Crystals that contain oxygen and their band gaps

Below are band gaps of 10 crystals that contain oxygen, calculated with PW91 using SIESTA 5.4.2. The crystal structures were relaxed beforehand with PBEsol. The mean atomic mass follows directly from each formula and is not a result of the calculations.

| crystal | structure | band gap (eV) | mean atomic mass (u) |
|---|---|---|---|
| Mg3B2O6 | Pnnm | 5.44 | 17.3 |
| CuH2SO5 | P-1 | 0.00 | 19.7 |
| CaTi4P6O24 | R-3 | 2.90 | 22.9 |
| Mg4CdO5 | I4/mmm | 1.51 | 29.0 |
| SiGe2SnO8 | Imm2 | 1.56 | 35.0 |
| Ga2O3 | C2/m | 2.19 | 37.5 |
| La2ScAlO6 | I4/m | 3.55 | 44.6 |
| GeSn3O8 | Cmmm | 0.65 | 46.4 |
| CsRbOs4O12 | I-4m2 | 0.00 | 65.1 |
| HfO2 | rutile | 3.90 | 70.2 |

No clear trend links band gap to mean atomic mass in this set.